**Table of volume per atom and formation energy for crystals of three elements**

What follows are calculated volume per atom and formation energy for 10 crystals of three elements. I did the calculations in GPAW at the PBEsol level.

<table>
<tr><th>crystal</th><th>structure</th><th>volume per atom (Å³)</th><th>formation energy (eV/atom)</th></tr>
<tr><td>Al6Co5Rh</td><td>P4/mmm</td><td>11.674</td><td>-0.68</td></tr>
<tr><td>Hf2InC</td><td>P6_3/mmc</td><td>17.257</td><td>-0.78</td></tr>
<tr><td>SiPbBi2</td><td>R3m</td><td>33.809</td><td>0.38</td></tr>
<tr><td>CaBAs</td><td>C2/m</td><td>20.545</td><td>0.25</td></tr>
<tr><td>AlSbP2</td><td>Cm</td><td>23.212</td><td>-0.11</td></tr>
<tr><td>PdPtSe2</td><td>P-3m1</td><td>18.165</td><td>-0.21</td></tr>
<tr><td>Ag3AsO4</td><td>P-43n</td><td>14.201</td><td>-0.57</td></tr>
<tr><td>GeSn4C</td><td>Imm2</td><td>25.561</td><td>0.51</td></tr>
<tr><td>Fe4Ge7Sn</td><td>Amm2</td><td>14.350</td><td>-0.13</td></tr>
<tr><td>Al5InN6</td><td>C2/m</td><td>9.093</td><td>-0.98</td></tr>
</table>

The spread in formation energy is set by GeSn4C, at 0.51 eV/atom, and Al5InN6, at -0.98 eV/atom. Where the volume per atom is larger, the formation energy is mostly higher as well. I'd point out Hf2InC and Ag3AsO4 as a counterexample. Hf2InC has a volume per atom of 17.257 Å³ and Ag3AsO4 one of 14.201 Å³, while their formation energies are -0.78 eV/atom and -0.57 eV/atom, so the formation energy of Hf2InC is lower. I averaged the formation energy separately: -0.59 eV/atom for the 3 crystals that contain aluminium, and -0.08 eV/atom for the rest.